## Survey of longitudinal speed of sound, Young's modulus and mean nearest-neighbour distance in crystals of space group Cmcm

Each row gives the calculated longitudinal speed of sound, Young's modulus and mean nearest-neighbour distance for one of 8 crystals of space group Cmcm. The calculations used MACE-MPA-0, run in MACE 0.3.16.

| crystal | longitudinal speed of sound (km/s) | Young's modulus (GPa) | mean nearest-neighbour distance (Å) |
|---|---|---|---|
| CsYHgS3 | 3.2 | 40 | 2.75 |
| Li4SiO4 | 8.3 | 134 | 1.80 |
| CoCu3 | 4.9 | 144 | 2.47 |
| ZrTiGe | 5.6 | 163 | 2.68 |
| HfMnSi | 5.2 | 216 | 2.51 |
| Mo3B | 6.6 | 248 | 2.33 |
| HfSi2 | 6.1 | 270 | 2.57 |
| Ta2NbC3 | 7.3 | 521 | 2.23 |

A larger mean nearest-neighbour distance generally goes with a lower longitudinal speed of sound. ZrTiGe and CoCu3 depart from this. ZrTiGe has the larger mean nearest-neighbour distance (2.68 Å against 2.47 Å), yet its longitudinal speed of sound is higher (5.6 km/s against 4.9 km/s).